Below are the mean nearest-neighbour distance, surface energy and work function of 9 films with (10-10) faces, each calculated with PBEsol using the unnamed plane-wave code.

<table>
<tr><th>crystal</th><th>crystal structure</th><th>film</th><th>mean nearest-neighbour distance (Å)</th><th>surface energy (J/m²)</th><th>work function (eV)</th></tr>
<tr><td>LiC6(10-10)</td><td>P6/mmm</td><td>11.2 Å</td><td>1.5097</td><td>4.066</td><td>5.5</td></tr>
<tr><td>Ni(10-10)</td><td>hcp</td><td>16.9 Å</td><td>2.4211</td><td>2.342</td><td>5.1</td></tr>
<tr><td>FeNi(10-10)</td><td>R-3m</td><td>5.7 Å</td><td>2.4126</td><td>2.697</td><td>4.7</td></tr>
<tr><td>ZrHf2C3(10-10)</td><td>P-3m1</td><td>8.5 Å</td><td>2.1822</td><td>4.204</td><td>3.9</td></tr>
<tr><td>HfN(10-10)</td><td>NiAs type</td><td>10.8 Å</td><td>2.2116</td><td>2.411</td><td>3.8</td></tr>
<tr><td>HfCr2(10-10)</td><td>P6_3/mmc</td><td>8.6 Å</td><td>2.4875</td><td>2.908</td><td>3.8</td></tr>
<tr><td>LuS(10-10)</td><td>NiAs type</td><td>9.4 Å</td><td>2.6475</td><td>1.009</td><td>3.7</td></tr>
<tr><td>Lu4Zn2CuIr(10-10)</td><td>R-3m</td><td>6.9 Å</td><td>2.7868</td><td>1.516</td><td>3.4</td></tr>
<tr><td>ScCuSi(10-10)</td><td>P-62m</td><td>16.4 Å</td><td>2.5297</td><td>2.045</td><td>3.2</td></tr>
</table>

Of all entries, ZrHf2C3(10-10) shows the highest surface energy, 4.204 J/m². At the other end is LuS(10-10), with 1.009 J/m². On the whole, a larger mean nearest-neighbour distance mostly comes with a lower surface energy here.

I note an exception in HfCr2(10-10) and HfN(10-10). The mean nearest-neighbour distance is 2.4875 Å for HfCr2(10-10) and 2.2116 Å for HfN(10-10), and the surface energy is 2.908 J/m² and 2.411 J/m², so the surface energy of HfCr2(10-10) is higher. The mean nearest-neighbour distance hardly differs between ZrHf2C3(10-10) (2.1822 Å) and HfN(10-10) (2.2116 Å), while the surface energy does, at 4.204 J/m² against 2.411 J/m².